Calculated transverse speed of sound, shear modulus and bulk modulus of crystals that contain barium

The 10 crystals that contain barium in the table below were treated with PET-OMat-S in UPET, and their calculated transverse speed of sound, shear modulus and bulk modulus are listed.

| crystal | structure | transverse speed of sound (km/s) | shear modulus (GPa) | bulk modulus (GPa) |
|---|---|---|---|---|
| BaSrTaAlO6 | F-43m | 3.745 | 98 | 164 |
| Ba2HfTiO6 | P4mm | 3.580 | 90 | 138 |
| Ba2ZnTeO6 | Fm-3m | 2.714 | 49 | 113 |
| BaTiGa4 | P6/mmm | 2.122 | 26 | 53 |
| Ba3Cu2As4 | C2/m | 2.072 | 24 | 38 |
| Ba2AlSb | Amm2 | 1.823 | 15 | 28 |
| BaMg2PbSb | Pmm2 | 1.677 | 16 | 33 |
| BaSrGe | half-Heusler | 1.577 | 10 | 23 |
| Ba4Sn3PbS8 | P1 | 1.552 | 11 | 23 |
| BaCu2S3 | Cmcm | 1.538 | 11 | 43 |

The shear modulus and the transverse speed of sound broadly increase together across the table. This tendency is not without exceptions. BaCu2S3 has a higher shear modulus than BaSrGe (11 GPa against 10 GPa), yet its transverse speed of sound is lower (1.538 km/s against 1.577 km/s). The 3 crystals that contain oxygen have a mean transverse speed of sound of 3.346 km/s, compared with 1.766 km/s for the remainder. The highest transverse speed of sound in the table is that of BaSrTaAlO6 (3.745 km/s), and the lowest is that of BaCu2S3 (1.538 km/s).